### Table of outward shift of the neighbours and defect formation energy for point defects in crystals that contain lanthanum

Calculations with PBE in Quantum ESPRESSO gave the outward shift of the neighbours and defect formation energy of the 7 point defects in crystals that contain lanthanum shown below.

| crystal | crystal structure | defect | mean outward shift of neighbours (Å) | defect formation energy (eV) |
|---|---|---|---|---|
| LaYAl2O6 | R32 | Y-on-Al antisite, cell of 40 atoms | 0.201 | 1.14 |
| LaSe | rock salt | Se vacancy, cell of 31 atoms | 0.020 | 4.40 |
| LaAuGe | P6_3mc | Ge vacancy, cell of 23 atoms | −0.041 | 2.01 |
| LaIn3 | Cu3Au type | In-on-La antisite, cell of 32 atoms | −0.044 | 3.37 |
| LaIr2 | cubic Laves | La vacancy, cell of 23 atoms | −0.052 | 0.99 |
| LaYO3 | P3m1 | Y-on-La antisite (site 2 of 3), cell of 45 atoms | −0.076 | −0.35 |
| LaScSi2O7 | C2 | Si vacancy, cell of 32 atoms | −0.149 | 12.03 |

No crystal in the table exceeds the outward shift of the neighbours of the Y-on-Al antisite in LaYAl2O6, which is 0.201 Å. None falls below that of the Si vacancy in LaScSi2O7, which is −0.149 Å. No clear relation between outward shift of the neighbours and defect formation energy is apparent in this table.